For each of 7 point defects in crystals that contain mercury, the table records the distance to the site's neighbours and change in volume per atom as calculated with r2SCAN+D3(BJ) in VASP 6.6.1.

\begin{tabular}{lrrrr}
\hline
crystal & crystal structure & defect & mean distance to neighbours (Å) & change in volume (\%) \\
\hline
CdHgI4 & P-4m2 & 25\% Te & 2.8121 & -4.7 \\
HgS & P3\_221 & Ga-doped, cell of 24 atoms & 2.2705 & -3.5 \\
Cd3HgTe4 & R3m & Se-doped, cell of 32 atoms & 2.6890 & -1.2 \\
CdHg6Te5Se2 & R3m & 20\% Sb & 2.7826 & -0.9 \\
HgSe & P3\_221 & S-doped, cell of 24 atoms & 2.4133 & -0.6 \\
HgO & Pnma & 6.25\% Bi & 2.2782 & -0.5 \\
Cd3Hg3SeS5 & P3m1 & 20\% Bi & 2.9005 & 5.7 \\
\hline
\end{tabular}

Within this set, knowing the change in volume per atom of a crystal says little about its distance to the site's neighbours. Averaged over the 4 crystals that contain cadmium, the distance to the site's neighbours is 2.7961 Å. The remaining crystals average 2.3207 Å.